## Silver-doped crystals: maximum gap near the Fermi level and substitution energy

The table below lists the maximum gap near the Fermi level and substitution energy of 8 silver-doped crystals, all calculated with r2SCAN in VASP.

| crystal | crystal structure | defect | max. gap near the Fermi level (eV) | substitution energy (eV) |
|---|---|---|---|---|
| ZnSiN2 | Pna2_1 | Ag-doped, cell of 32 atoms | 2.7 | 3.744 |
| GaN | zinc blende | Ag-doped, cell of 32 atoms | 1.2 | 5.934 |
| Cu3N | ReO3 type | Ag-doped, cell of 32 atoms | 0.3 | 0.804 |
| AlCuO2 | P6_3/mmc | Ag-doped, cell of 32 atoms | 2.1 | 0.625 |
| CaCdC2O6 | R-3 | Ag-doped, cell of 40 atoms | 3.5 | 7.928 |
| MgSiP2 | I-42d | Ag-doped, cell of 40 atoms | 1.2 | 2.260 |
| YCuO2 | R-3m | Ag-doped, cell of 28 atoms | 2.9 | 0.488 |
| LiBr | wurtzite | Ag-doped, cell of 36 atoms | 4.6 | 2.703 |

For these crystals, maximum gap near the Fermi level and substitution energy do not follow each other in any clear way. A mean maximum gap near the Fermi level of 1.4 eV applies to the 3 crystals that contain nitrogen, against 2.9 eV for all other entries.